## Results for films that contain sulfur: mean nearest-neighbour distance, electron affinity and minimum direct gap

For 11 films that contain sulfur, the table reports the mean nearest-neighbour distance, electron affinity and minimum direct gap as calculated with r2SCAN in the unnamed code.

| crystal | crystal structure | film | mean nearest-neighbour distance (Å) | electron affinity (eV) | minimum direct gap (eV) |
|---|---|---|---|---|---|
| InTlS2(100) | I4/mcm | 11.6 Å | 2.6949 | 4.7 | 1.421 |
| CdHgTeS(11-20) | R3m | 6.5 Å | 2.5775 | 4.3 | 1.280 |
| Ga2In2Te5S(010) | Cm | 8.3 Å | 2.5566 | 4.0 | 1.639 |
| Hg5Te2S3(11-20) | R3m | 4.4 Å | 2.5203 | 3.8 | 1.631 |
| Mg2Hg2SeS3(11-20) | R3m | 10.5 Å | 2.4550 | 4.4 | 1.733 |
| MgCdHg3S5(100) | Imm2 | 4.1 Å | 2.4434 | 4.1 | 1.846 |
| Mg2InCuS4(100) | I-42m | 5.6 Å | 2.3872 | 3.7 | 1.538 |
| K4HfCS6(010) | Imm2 | 11.3 Å | 2.3789 | 3.0 | 2.120 |
| BaSrZn2S2O2(010) | Amm2 | 5.8 Å | 2.1934 | 2.5 | 2.444 |
| Be3CdSeS3(11-20) | R3m | 9.0 Å | 2.1549 | 3.4 | 2.428 |
| KCSN(010) | Pbcm | 16.4 Å | 1.7197 | 1.6 | 4.686 |

KCSN(010) shows the largest minimum direct gap in the table, at 4.686 eV, while CdHgTeS(11-20) shows the smallest minimum direct gap, at 1.280 eV. The table shows a tendency for the minimum direct gap to be smaller when the mean nearest-neighbour distance is larger. Against the trend, the minimum direct gap of Ga2In2Te5S(010) is larger than that of Mg2InCuS4(100), 1.639 eV against 1.538 eV, although its mean nearest-neighbour distance is larger, 2.5566 Å against 2.3872 Å.